Computed distance to the site's neighbours and change in volume per atom for point defects in crystals that contain silver

Each of the 11 point defects in crystals that contain silver below appears with its distance to the site's neighbours and change in volume per atom. The values come from calculations with PBE in VASP.

<table>
<tr><th>crystal</th><th>crystal structure</th><th>defect</th><th>mean distance to neighbours (Å)</th><th>change in volume (%)</th></tr>
<tr><td>InAgSe2</td><td>I-42d</td><td>Sn-doped, cell of 32 atoms</td><td>2.718</td><td>0.72</td></tr>
<tr><td>AgCl</td><td>rock salt</td><td>Na-doped, cell of 32 atoms</td><td>2.831</td><td>0.28</td></tr>
<tr><td>RhAgO2</td><td>R-3m</td><td>25% Mn</td><td>1.970</td><td>-1.05</td></tr>
<tr><td>Ag</td><td>C2/m</td><td>3.7% Pt</td><td>2.910</td><td>-0.67</td></tr>
<tr><td>AlAgS2</td><td>I-42d</td><td>Cd-doped, cell of 32 atoms</td><td>2.527</td><td>1.89</td></tr>
<tr><td>Ga2CuAgSe4</td><td>I-4</td><td>Zn-doped, cell of 32 atoms</td><td>2.535</td><td>0.36</td></tr>
<tr><td>Ca4Ag2PbBi</td><td>R-3m</td><td>Pd-doped, cell of 32 atoms</td><td>3.502</td><td>-0.70</td></tr>
<tr><td>Ba2LaAg3O7</td><td>Pmmm</td><td>7.14% N</td><td>2.004</td><td>0.14</td></tr>
<tr><td>K2AgAs</td><td>Cmcm</td><td>Cs-doped, cell of 32 atoms</td><td>3.833</td><td>1.71</td></tr>
<tr><td>Ag3AsS3</td><td>R3c</td><td>25% Si</td><td>2.172</td><td>0.21</td></tr>
<tr><td>CuAgS</td><td>Cmcm</td><td>Cd-doped, cell of 24 atoms</td><td>2.499</td><td>5.00</td></tr>
</table>

We find no clear connection between the change in volume per atom and the distance to the site's neighbours among these crystals. Of all entries, Cd-doped CuAgS shows the largest change in volume per atom (5.00 %), while RhAgO2 with 25% Mn shows the smallest (-1.05 %). The 3 crystals that contain sulfur have a mean change in volume per atom of 2.37 %, the others one of 0.10 %.